### Crystals that contain tantalum and their density of states near the Fermi level and volume per atom

The table lists the density of states near the Fermi level and volume per atom of 9 crystals that contain tantalum, calculated with rSCAN in VASP.

| crystal | structure | DOS within 0.2 eV of the Fermi level (states/eV per atom) | volume per atom (Å³) |
|---|---|---|---|
| TaGa3 | Cu3Au type | 0.58 | 15.807 |
| TaVSiGe | Pmm2 | 0.44 | 15.109 |
| Ta2NbAl6 | C222 | 0.63 | 16.682 |
| Ta3Ge | Pm-3n | 1.01 | 17.077 |
| TaSn | P6_3/mmc | 1.09 | 27.327 |
| Ta2NbSi6 | C222 | 0.31 | 14.508 |
| TaB2 | P6/mmm | 0.32 | 9.127 |
| ZrTaC2 | P4/mmm | 0.27 | 11.942 |
| Ta2NbGe6 | C222 | 0.36 | 16.125 |

TaSn shows the largest volume per atom, 27.327 Å³. At the other end, TaB2 has the smallest volume per atom, 9.127 Å³. On the whole, the volume per atom and the density of states near the Fermi level rise together, with a larger volume per atom mostly matching a higher density of states near the Fermi level. A departure from this pattern appears for Ta2NbSi6 and TaB2. The volume per atom is larger for Ta2NbSi6 (14.508 Å³) than for TaB2 (9.127 Å³), yet the density of states near the Fermi level is lower for Ta2NbSi6 (0.31 states/eV per atom) than for TaB2 (0.32 states/eV per atom).